Listed here are 16 crystals of space group R3 with their effective electron mass, formation energy and minimum direct gap, calculated at the r2SCAN level using the unnamed code.

| crystal | electron mass (mₑ) | formation energy (eV/atom) | minimum direct gap (eV) |
|---|---|---|---|
| La2ScAlO6 | 1.1 | -3.446 | 4.613 |
| MgZnSi2O6 | 0.4 | -2.671 | 5.618 |
| LuAlIn2O6 | 0.3 | -2.638 | 3.251 |
| ScGa3O6 | 0.3 | -2.486 | 4.277 |
| ScIn3O6 | 0.3 | -2.318 | 2.893 |
| TiZn2GeO6 | 1.7 | -2.166 | 3.329 |
| MgZnGe2O6 | 0.3 | -2.052 | 3.934 |
| TiZn2PbO6 | 0.4 | -1.902 | 2.136 |
| Cd2SiSnO6 | 0.2 | -1.899 | 2.397 |
| Cd2GeSnO6 | 0.2 | -1.589 | 1.636 |
| SiBPN4 | 1.6 | -0.956 | 5.223 |
| LiTa2AgS6 | 0.5 | -0.934 | 1.248 |
| Zn6Se5S | 0.1 | -0.864 | 2.018 |
| AlGa5N6 | 0.2 | -0.815 | 2.748 |
| Ga5InN6 | 0.2 | -0.535 | 1.776 |
| Si11Ge | 0.3 | 0.016 | 1.240 |

Of the crystals in the table, Si11Ge has the highest formation energy (0.016 eV/atom) and La2ScAlO6 the lowest (-3.446 eV/atom). As a tendency, the formation energy and the minimum direct gap run in opposite directions: the crystals whose formation energy is higher mostly have a minimum direct gap that is smaller. Compared with ScIn3O6, SiBPN4 has a higher formation energy, -0.956 eV/atom against -2.318 eV/atom. Its minimum direct gap, however, is larger: 5.223 eV for SiBPN4 and 2.893 eV for ScIn3O6.